## Calculated maximum atomic spin moment, volume per atom and formation energy for crystals of space group I4/mcm that contain antimony

Below you will find maximum atomic spin moment, volume per atom and formation energy of 15 crystals of space group I4/mcm that contain antimony. The numbers come from PBE calculations run in VASP 6.6.1.

| crystal | max. spin moment of an atom (μB) | volume per atom (Å³) | formation energy (eV/atom) |
|---|---|---|---|
| Ca5Ni2Sb | 0.0 | 27.11 | -0.40 |
| Y5Ni2Sb | 0.0 | 24.48 | -0.55 |
| Y5Co2Sb | 0.0 | 24.32 | -0.43 |
| Lu5Ni2Sb | 0.0 | 22.75 | -0.56 |
| Hf4FeSb2 | 0.4 | 21.90 | -0.46 |
| Hf4CoSb2 | 0.0 | 21.69 | -0.48 |
| Hf5MnSb2 | 1.1 | 20.83 | -0.41 |
| Li4MnSb2 | 3.6 | 19.92 | -0.07 |
| Ti4CoSb2 | 0.0 | 18.48 | -0.49 |
| Ti5MnSb2 | 1.0 | 17.70 | -0.41 |
| V4OsSb2 | 0.7 | 17.43 | -0.02 |
| Mn4NiSb2 | 3.3 | 16.76 | 0.07 |
| V4MnSb2 | 0.0 | 16.50 | -0.09 |
| V4CoSb2 | 0.0 | 16.29 | -0.12 |
| Mn5CuSb2 | 3.2 | 15.47 | 0.19 |

In most cases a larger volume per atom goes along with a lower formation energy. Ca5Ni2Sb goes against this: its volume per atom is larger than that of Ti4CoSb2 (27.11 Å³ against 18.48 Å³), yet its formation energy is higher (-0.40 eV/atom against -0.49 eV/atom).